# Table of elastic constant C13 and elastic constant C11 for crystals that contain nickel

This entry lists 7 crystals that contain nickel together with their elastic constant C13 and elastic constant C11, which I obtained from EAM calculations in LAMMPS 22 Jul 2025.

```
crystal,structure,C13 (GPa),C11 (GPa)
NiAu2Pd,P4/mmm,149.2,225.0
Co2Ni3Cu2,R3m,83.0,279.1
CoNi2Pd,P-6m2,94.2,241.0
Co2Ni4Pd,R-3m,108.0,285.2
Ni4Pt,R-3m,115.2,289.6
Co2Ni9Pt,P-3m1,114.8,321.8
FeNi3Pt,I4mm,161.4,243.1
```

I see no clear relation between the elastic constant C13 and the elastic constant C11 in this table. The 4 crystals that contain cobalt have a mean elastic constant C13 of 100.0 GPa, the others one of 141.9 GPa. FeNi3Pt has the highest elastic constant C13 in the table, 161.4 GPa, and Co2Ni3Cu2 the lowest, 83.0 GPa.